Density, mean nearest-neighbour distance and maximum zone-centre phonon frequency without LO shift of crystals of space group R-3m

I ran MACE-MPA-0 calculations in MACE for 9 crystals of space group R-3m, and the table gives the resulting density, mean nearest-neighbour distance and maximum zone-centre phonon frequency without LO shift. The mean atomic mass was derived from the formula rather than from the runs.

| crystal | density (g/cm³) | mean nearest-neighbour distance (Å) | mean atomic mass (u) | max. phonon at Γ, no LO shift (cm⁻¹) |
|---|---|---|---|---|
| Ta5W3C8 | 14.8 | 2.21 | 97.02 | 608.0 |
| TiPbN2 | 8.7 | 2.27 | 70.77 | 473.8 |
| MgCuO2 | 5.1 | 2.12 | 29.96 | 481.6 |
| Al5Ni2 | 4.2 | 2.51 | 36.04 | 304.3 |
| Sb | 6.2 | 2.93 | 121.76 | 163.4 |
| Fe3Ni4Pt | 10.3 | 2.57 | 74.67 | 268.4 |
| BaBeTe2 | 5.6 | 2.97 | 100.39 | 204.4 |
| Li4CdP2 | 2.5 | 2.48 | 28.87 | 374.2 |
| Y3InN4 | 6.3 | 2.42 | 54.70 | 521.8 |

- There was a general tendency for a larger mean nearest-neighbour distance to go with a lower maximum zone-centre phonon frequency without LO shift.
- One exception was Ta5W3C8: its mean nearest-neighbour distance was larger than that of MgCuO2 (2.21 Å against 2.12 Å), yet its maximum zone-centre phonon frequency without LO shift was higher (608.0 cm⁻¹ against 481.6 cm⁻¹).
- Of all the crystals in the table, Ta5W3C8 came out with the highest maximum zone-centre phonon frequency without LO shift, 608.0 cm⁻¹, while Sb came out with the lowest maximum zone-centre phonon frequency without LO shift, 163.4 cm⁻¹.